Calculated density of states near the Fermi level, work function and surface energy for films with (110) faces

The table lists the density of states near the Fermi level, work function and surface energy of 6 films with (110) faces, all calculated with r2SCAN in GPAW 26.7.0.

| crystal | crystal structure | film | DOS within 0.2 eV of the Fermi level (states/eV per atom) | work function (eV) | surface energy (J/m²) |
|---|---|---|---|---|---|
| PdSn4(110) | Ccce | 5.6 Å | 0.4 | 4.502 | 0.49 |
| TiAu4(110) | I4/m | 13.7 Å | 0.5 | 4.973 | 1.25 |
| VWSi4(110) | C2/m | 5.9 Å | 0.6 | 4.955 | 2.31 |
| Ti2CuRu(110) | P4/mmm | 8.6 Å | 0.8 | 4.337 | 2.07 |
| ZrAg(110) | P4/nmm | 7.3 Å | 0.9 | 4.103 | 1.62 |
| ScS(110) | rock salt | 3.6 Å | 0.9 | 3.006 | 1.12 |

Of the crystals in the table, TiAu4(110) has the largest work function, at 4.973 eV, and ScS(110) the smallest, at 3.006 eV. The density of states near the Fermi level and the work function broadly run against each other: crystals whose density of states near the Fermi level is higher mostly have a smaller work function. TiAu4(110) and PdSn4(110) do not fit the pattern. With 0.5 states/eV per atom, TiAu4(110) has a higher density of states near the Fermi level than PdSn4(110) with 0.4 states/eV per atom, yet the work function of TiAu4(110) (4.973 eV) is larger than that of PdSn4(110) (4.502 eV).